Let's start with the table. It has 8 tellurium-doped crystals, and the distance to the site's neighbours, substitution energy and change in volume per atom for each come from calculations with PET-OMAD-S in UPET 0.3.1.

| crystal | crystal structure | defect | mean distance to neighbours (Å) | substitution energy (eV) | change in volume (%) |
|---|---|---|---|---|---|
| RuP3 | P-1 | Te-doped, cell of 48 atoms | 2.4577 | 2.342 | 1.812 |
| Ir2P | antifluorite | Te-doped, cell of 24 atoms | 2.5505 | 3.556 | 3.636 |
| Zn2SeS | P-4m2 | Te-doped, cell of 32 atoms | 2.5796 | 1.019 | 2.396 |
| Cu3SbSe4 | Pmn2_1 | Te-doped, cell of 32 atoms | 2.5997 | 0.381 | 1.431 |
| GaAs | zinc blende | Te-doped, cell of 32 atoms | 2.6763 | 0.223 | 1.721 |
| Ga3Sb2As | P3m1 | Te-doped, cell of 24 atoms | 2.7127 | −0.226 | 0.603 |
| Nb2CS | P6_3/mmc | Te-doped, cell of 32 atoms | 2.7558 | 2.308 | 2.443 |
| Ag2HgSnSe2S2 | C2 | Te-doped, cell of 32 atoms | 2.7699 | 0.287 | 1.022 |

Now compare substitution energy with change in volume per atom: crystals with a higher substitution energy mostly have a larger change in volume per atom too. If you compare Te-doped RuP3 with Te-doped Zn2SeS, it goes against the trend. Te-doped RuP3 has the higher substitution energy (2.342 eV against 1.019 eV), and still its change in volume per atom (1.812 %) is smaller than that of Te-doped Zn2SeS (2.396 %). The change in volume per atom spans from 0.603 % for Te-doped Ga3Sb2As up to 3.636 % for Te-doped Ir2P.

These are neutral defects. Their energies are given for exchanging atoms with the pure elements.